Elastic constant C11, effective electron mass, elastic constant C12 and shear modulus across crystals of space group R-3m

The elastic constant C11, effective electron mass, elastic constant C12 and shear modulus in this table came from optB88-vdW calculations run in CP2K 2026.2, one for each of the 9 crystals of space group R-3m.

| crystal | C11 (GPa) | electron mass (mₑ) | C12 (GPa) | shear modulus (GPa) |
|---|---|---|---|---|
| HfGeN2 | 329 | 0.71 | 79.7 | 100 |
| SiGe | 153 | 0.04 | 35.0 | 55 |
| LiAlS2 | 166 | 0.50 | 39.1 | 49 |
| LaTlS2 | 81 | 1.10 | 27.0 | 23 |
| CsBiS2 | 69 | 0.23 | 19.0 | 22 |
| As2Te2Se | 95 | 0.08 | 21.1 | 22 |
| LaTlSe2 | 70 | 0.80 | 22.2 | 21 |
| LaTlTe2 | 55 | 0.60 | 15.8 | 17 |
| CsLaTe2 | 49 | 0.56 | 14.5 | 16 |

Of all the crystals, LaTlS2 had the largest effective electron mass, 1.10 mₑ, and SiGe had the smallest effective electron mass, 0.04 mₑ. Here shear modulus did not follow effective electron mass in either direction in any clear way. Among the 3 crystals that contain thallium, the average effective electron mass was 0.83 mₑ, against 0.35 mₑ among all the others.